Computed values for crystals of three elements: maximum zone-centre phonon frequency without LO shift, elastic constant C44 and Poisson's ratio

The table below lists the calculated maximum zone-centre phonon frequency without LO shift, elastic constant C44 and Poisson's ratio of 14 crystals of three elements, obtained with PET-OMAD-S in UPET.

| crystal | structure | max. phonon at Γ, no LO shift (cm⁻¹) | C44 (GPa) | Poisson's ratio |
|---|---|---|---|---|
| BaAlGe | P-6m2 | 336.76 | 34.28 | 0.1958 |
| In7CuAu4 | P-43m | 161.78 | 8.68 | 0.4348 |
| SrBrF | P4/nmm | 281.60 | 26.28 | 0.2752 |
| ZrHfN2 | I4_1/amd | 529.82 | 107.14 | 0.2600 |
| BaNaAs | P-6m2 | 235.17 | 9.16 | 0.3171 |
| SiSnC2 | P3m1 | 826.57 | 88.84 | 0.2297 |
| InAu2Pd | P3m1 | 205.81 | 48.44 | 0.4075 |
| Ta2CuRu | I4/mmm | 225.85 | 86.37 | 0.3782 |
| Cd2AsCl | R3m | 221.69 | 4.57 | 0.3720 |
| NaHgP | P6_3mc | 236.71 | 5.98 | 0.2835 |
| SrMgSe2 | P4/mmm | 208.27 | 22.70 | 0.2555 |
| SrAl2Ag2 | I4/mmm | 309.76 | 25.24 | 0.3364 |
| MgTl2C2 | P-3m1 | 339.84 | 12.22 | 0.3753 |
| Y2Sc3N5 | I4/mmm | 653.81 | 138.89 | 0.1847 |

At one end of the range sits In7CuAu4, with a Poisson's ratio of 0.4348. At the other end is Y2Sc3N5, with 0.1847. In this set the maximum zone-centre phonon frequency without LO shift and the Poisson's ratio pull in opposite directions: where the maximum zone-centre phonon frequency without LO shift is higher, the Poisson's ratio is mostly lower. Not every crystal follows this pattern. Compare MgTl2C2 and SrMgSe2, whose maximum zone-centre phonon frequency without LO shift values are 339.84 cm⁻¹ and 208.27 cm⁻¹, respectively. Although the maximum zone-centre phonon frequency without LO shift of MgTl2C2 is higher, its Poisson's ratio (0.3753) is higher than that of SrMgSe2 (0.2555). The maximum zone-centre phonon frequency without LO shift of BaAlGe, 336.76 cm⁻¹, is close to that of MgTl2C2, 339.84 cm⁻¹. Their Poisson's ratio values, however, are clearly apart (0.1958 for BaAlGe and 0.3753 for MgTl2C2).